Computed volume per atom, density, formation energy and band gap of crystals that contain cadmium

Below are the volume per atom, density, formation energy and band gap of 11 crystals that contain cadmium. None of these numbers are measured. They come from PBE+D3(BJ) calculations done in VASP.

| crystal | volume per atom (Å³) | density (g/cm³) | formation energy (eV/atom) | band gap (eV) |
|---|---|---|---|---|
| CdGeS3 (R3m) | 19.8 | 4.722 | -0.27 | 0.0 |
| CdGeN2 (R3m) | 13.7 | 6.455 | 0.25 | 0.0 |
| Zn2Cd2TeS3 (P3m1) | 24.2 | 4.961 | -0.57 | 0.0 |
| Ga2Cd3Cl2O5 (I4/mmm) | 14.0 | 6.213 | -1.24 | 0.0 |
| CdSnS2 (Cm) | 22.0 | 5.563 | -0.53 | 0.2 |
| CdHgS2 (P3m1) | 25.6 | 6.113 | -0.43 | 0.2 |
| Zn5CdSe6 (Amm2) | 25.8 | 4.903 | -0.32 | 0.4 |
| ZnCdHg2I8 (I-42m) | 39.1 | 5.643 | -0.70 | 1.5 |
| Rb2CdI4 (I4/mmm) | 45.0 | 4.170 | -1.33 | 1.6 |
| ZnCdP2S6 (C2) | 20.4 | 3.514 | -0.51 | 2.0 |
| CdBrCl (Cm) | 27.2 | 4.639 | -1.12 | 2.9 |

Crystals with a larger band gap tend to have a larger volume per atom as well, though this is a tendency rather than a strict rule. An example that does not fit is ZnCdP2S6 against CdHgS2: 2.0 eV against 0.2 eV in band gap, but 20.4 Å³ against 25.6 Å³ in volume per atom, so the volume per atom of ZnCdP2S6 is smaller. Keep in mind that PBE+D3(BJ) usually gives band gaps smaller than measured values.